# Minimum direct gap and effective hole mass calculated for crystals of four elements

Listed below are the minimum direct gap and effective hole mass of 13 crystals of four elements. The values were calculated with VASP at the r2SCAN+rVV10 level. The crystal structures were not relaxed in these calculations but taken from a prior relaxation with r2SCAN.

```
crystal             minimum direct gap (eV)  hole mass (mₑ)
Cs2LiLuCl6 (R-3m)                       5.9            1.89
TaAl2PO8 (P2)                           4.1            1.76
LaScAl2O6 (P-3m1)                       4.2            1.72
Zr2BiAs3S12 (Pm)                        1.0            1.50
La2ScAlO6 (C2/m)                        4.5            1.45
K2NbAgS4 (Fddd)                         2.4            1.43
CaHf2PbO6 (I-42m)                       3.9            1.30
Mg3Zn3Cd2O8 (Cm)                        1.0            1.01
La2YAl3O9 (P-3m1)                       4.0            0.85
TaSn2BiO6 (R-3)                         2.5            0.57
Zr2NiPtGe2 (P-4m2)                      0.8            0.46
MgZnSi2As4 (I-4)                        1.4            0.22
ZnCdHgTe3 (Cm)                          0.6            0.13
```

As a general tendency, crystals whose effective hole mass is larger also have a larger minimum direct gap. This tendency is not followed by Zr2BiAs3S12 and La2YAl3O9. Although the effective hole mass of Zr2BiAs3S12 is larger (1.50 mₑ against 0.85 mₑ), its minimum direct gap of 1.0 eV is smaller than the 4.0 eV of La2YAl3O9. Averaged over the 3 crystals that contain zinc, the minimum direct gap amounts to 1.0 eV. The average over the rest of the table is 3.3 eV. The minimum direct gaps range from 0.6 eV for ZnCdHgTe3 to 5.9 eV for Cs2LiLuCl6.